We calculated the maximum atomic spin moments for 18 crystals of two elements with HSE03 in VASP. The results are given in the table. The structures used here had first been relaxed with a different method, PBEsol. The column for mean atomic mass did not come from the calculations. It was worked out from the formula.

| crystal | mean atomic mass (u) | max. spin moment of an atom (μB) |
|---|---|---|
| FeN (I4/mmm) | 35 | 3.7 |
| FeP (I4/mmm) | 43 | 2.8 |
| MnO (rock salt) | 35 | 4.6 |
| VSe (NiAs type) | 65 | 2.6 |
| MnSe (rock salt) | 67 | 4.4 |
| NiF2 (rutile) | 32 | 1.8 |
| CoGe (CsCl type) | 66 | 1.1 |
| Pr2O3 (P-3m1) | 66 | 1.9 |
| CoSe2 (Pa-3) | 72 | 1.1 |
| FeW3 (Fm-3m) | 152 | 3.0 |
| EuS (rock salt) | 92 | 6.7 |
| FePt (P4/mmm) | 125 | 3.4 |
| MnZn (CsCl type) | 60 | 4.0 |
| MnF2 (rutile) | 31 | 4.6 |
| CrN (I4/mmm) | 33 | 2.7 |
| CoF2 (rutile) | 32 | 2.8 |
| NdB6 (Pm-3m) | 30 | 3.2 |
| MnS (Cmc2_1) | 43 | 4.3 |

Although their mean atomic masses were close (67 u for MnSe, 66 u for Pr2O3), the maximum atomic spin moments differed clearly: 4.4 μB against 1.9 μB. Comparing the columns for mean atomic mass and maximum atomic spin moment revealed no clear tendency in either direction.